The table lists the volume per atom and band gap of 8 crystals that contain zirconium, calculated with r2SCAN in VASP. The mean atomic mass is obtained from the formula alone and is not an outcome of the calculations. A calculated result does not establish that a crystal can be made, and some of the crystals considered here exist only on paper.

```
crystal     structure  volume per atom (Å³)  mean atomic mass (u)  band gap (eV)
ZrHf3Ga2         Fmm2                  19.7                127.69          0.000
Zr2HfN3          Immm                  11.9                 67.16          0.000
ZrSnPb2Se6         Cm                  33.9                109.82          1.020
KSrZrNbO6    P4_2/mmc                  13.6                 40.68          2.778
ZrHf3TiN5        Imm2                  11.3                 74.46          0.000
ZrTi2Pb3O9         Pm                  13.4                 63.50          2.444
BaZrNi2Sb2        R3m                  23.7                 98.24          0.000
LiZrTiBiO6         Cm                  14.5                 45.10          3.223
```

With some exceptions, the crystals with higher mean atomic masses are those with smaller band gaps. The tendency does not hold for ZrSnPb2Se6 and Zr2HfN3. The mean atomic mass of ZrSnPb2Se6, 109.82 u, is higher than that of Zr2HfN3, 67.16 u, but its band gap, 1.020 eV, is larger than the 0.000 eV of Zr2HfN3.